Volume per atom, band gap and lattice parameter c across crystals of space group P31m that contain sulfur

This section reports the volume per atom, band gap and lattice parameter c of 7 crystals of space group P31m that contain sulfur. The values were computed at the PBEsol+D3 level using SIESTA 5.4.2. PBEsol+D3 usually gives band gaps that are smaller than those measured.

| crystal | volume per atom (Å³) | band gap (eV) | c (Å) |
|---|---|---|---|
| Mg5CdS6 | 22.88 | 3.00 | 6.473 |
| MgCd5S6 | 24.06 | 1.66 | 6.620 |
| ZnCd5SeS5 | 23.83 | 1.29 | 6.654 |
| Zn6Te3SeS2 | 23.92 | 0.42 | 6.681 |
| Cd6SeS5 | 24.72 | 1.24 | 6.692 |
| Cd5HgSeS5 | 24.85 | 0.95 | 6.694 |
| Cd6Se5S | 26.97 | 0.85 | 6.894 |

Where the lattice parameter c is larger, the band gap is mostly smaller. The tendency does not hold for Cd5HgSeS5 and Zn6Te3SeS2. Of the two, Cd5HgSeS5 has the larger lattice parameter c, at 6.694 Å compared with 6.681 Å. Its band gap, however, is larger: 0.95 eV compared with 0.42 eV.